Values of band gaps for crystals of two elements

This table gives calculated band gaps for 10 crystals of two elements. The calculations used HSEsol and were run in VASP. The calculations start from structures previously relaxed with rev-vdW-DF2. The chemical formula fixes the mean atomic mass, so this quantity requires no calculation.

```
crystal   structure  mean atomic mass (u)  band gap (eV)
PtTe2     CdI2 type                   150          0.000
SnTe           R-3m                   123          0.000
PtSe2     CdI2 type                   118          0.000
MnI2      CdI2 type                   103          3.009
CdS       rock salt                    72          1.089
MnBr2          C2/m                    72          4.292
BSb        P6_3/mmc                    66          0.000
SnF2     P2_12_12_1                    52          4.258
CdF2           Pnnm                    50          4.786
CoCl2     CdI2 type                    43          3.788
```

As a rule, though with some exceptions, the mean atomic mass is lower for crystals whose band gap is larger. Compared with BSb, MnI2 has a larger band gap (3.009 eV versus 0.000 eV) but a higher mean atomic mass (103 u versus 66 u), contrary to the general pattern. Similarly, MnBr2 has a larger band gap than CoCl2 (4.292 eV and 3.788 eV, respectively), whereas its mean atomic mass is higher, at 72 u against 43 u for CoCl2.